# Table of minimum direct gap and mean nearest-neighbour distance for crystals that contain aluminium

The table lists minimum direct gap and mean nearest-neighbour distance for 16 crystals that contain aluminium, calculated with PBE in Quantum ESPRESSO. Not all of the crystals listed are necessarily obtainable, and calculations of this kind cannot decide this. Some exist only on paper.

| crystal | minimum direct gap (eV) | mean nearest-neighbour distance (Å) |
|---|---|---|
| ScAlN2 (Pmmn) | 0.95 | 2.0890 |
| LaScAl2O6 (I-42m) | 3.09 | 1.9866 |
| AlIn3N4 (P3m1) | 0.18 | 2.0680 |
| YAlIn2N4 (I-42m) | 1.38 | 2.0328 |
| Al2Ga3P5 (R3m) | 1.73 | 2.3831 |
| Sc3AlN4 (I4/mmm) | 0.41 | 2.1626 |
| AlBiO4 (P3_121) | 1.28 | 1.8192 |
| TiAl2Ru (F-43m) | 0.43 | 2.6640 |
| ScAl2GaN4 (P3m1) | 2.83 | 1.9420 |
| AlB5P6 (Cm) | 1.44 | 2.0009 |
| AlGa2As2P (I-4m2) | 1.08 | 2.4395 |
| Al2Tl2SO3 (R-3m) | 1.92 | 2.2153 |
| AlNO4 (P6_3mc) | 4.30 | 1.4142 |
| LuAl2BiO6 (Fm-3m) | 2.47 | 2.0214 |
| Y2ScAlN4 (I4/mmm) | 0.48 | 2.2808 |
| AlHO2 (Pa-3) | 5.17 | 1.3863 |

A larger mean nearest-neighbour distance mostly goes with a smaller minimum direct gap in this set. An exception is Al2Ga3P5: its mean nearest-neighbour distance is larger than that of AlIn3N4 (2.3831 Å against 2.0680 Å), but its minimum direct gap is larger (1.73 eV against 0.18 eV).

The comparison of AlGa2As2P with Sc3AlN4 is also not in line with the tendency: AlGa2As2P has the larger mean nearest-neighbour distance of the two (2.4395 Å for AlGa2As2P, 2.1626 Å for Sc3AlN4), and nevertheless its minimum direct gap is larger (1.08 eV for AlGa2As2P, 0.41 eV for Sc3AlN4). AlHO2 has the smallest mean nearest-neighbour distance in the table, at 1.3863 Å. The largest mean nearest-neighbour distance, 2.6640 Å, is found for TiAl2Ru.